## Calculated band gaps of crystals of space group I4_1/a

The following table gives calculated band gaps for 8 crystals of space group I4_1/a. The calculations used PBE as implemented in Quantum ESPRESSO. The mean atomic mass is not a calculated result but follows directly from the chemical formula.

```
crystal  band gap (eV)  mean atomic mass (u)
TaBiSe4            0.5                 117.6
BaWO4              4.7                  64.2
MoPbO4             2.8                  61.2
LaNbO4             4.2                  49.3
GeSnO4             0.9                  42.6
YNbO4              3.9                  41.0
SnSiO4             1.8                  35.1
ScNbO4             3.4                  33.6
```

The band gap is largest for BaWO4, with 4.7 eV, and smallest for TaBiSe4, with 0.5 eV. In these crystals, the mean atomic mass and the band gap do not appear to be related in any clear way. The 3 crystals that contain niobium have a mean band gap of 3.8 eV. For the others, the mean is 2.1 eV.